Here are 16 crystals that contain lead. The columns show formation energy and mean nearest-neighbour distance. These are calculated values. The method is PBE, and the program is the unnamed code. One column is not computed: the mean atomic mass. It is taken from the formula.

| crystal | mean atomic mass (u) | formation energy (eV/atom) | mean nearest-neighbour distance (Å) |
|---|---|---|---|
| SiGe3Sn6Pb2 (C2) | 114 | 0.12 | 2.72 |
| Ge11Pb (P3m1) | 84 | 0.09 | 2.52 |
| CdAuPb8 (C222) | 197 | 0.02 | 3.02 |
| Na8Mg3InPb4 (P-6m2) | 75 | -0.14 | 3.19 |
| Ni3Pb2S2 (R-3m) | 94 | -0.33 | 2.37 |
| CdHgPb3Se5 (Imm2) | 133 | -0.37 | 2.83 |
| VPbS3 (P6_3/mmc) | 71 | -0.56 | 2.55 |
| Tl2CuPb2O6 (I4/mmm) | 89 | -0.71 | 2.12 |
| RuPbO3 (cubic perovskite) | 71 | -0.90 | 2.16 |
| LiOsPb2O6 (Fm-3m) | 71 | -1.22 | 2.10 |
| SiGe2PbO8 (Pmmm) | 42 | -1.42 | 1.90 |
| Hf2Pb2N3F3 (Pmmm) | 87 | -1.49 | 2.27 |
| Ba2SnPbO6 (P4/mmm) | 70 | -1.90 | 2.28 |
| Sr2NbPbO6 (I4/m) | 57 | -2.35 | 2.15 |
| BaSrZrPbO6 (Pmm2) | 62 | -2.44 | 2.23 |
| Ba4Zr2SnPbO12 (I4/mmm) | 62 | -2.60 | 2.28 |

SiGe3Sn6Pb2 has the highest formation energy in the table, at 0.12 eV/atom. Ba4Zr2SnPbO12 has the lowest, at -2.60 eV/atom. The mean atomic mass and the formation energy tend to rise together. A higher mean atomic mass usually comes with a higher formation energy. Some crystals may not follow. Not every pair fits. CdHgPb3Se5 has the higher mean atomic mass, 133 u compared with 84 u for Ge11Pb. Its formation energy, -0.37 eV/atom, is lower than the 0.09 eV/atom of Ge11Pb. VPbS3 and Ba2SnPbO6 have nearly the same mean atomic mass: 71 u and 70 u. Their formation energy differs clearly: -0.56 eV/atom and -1.90 eV/atom.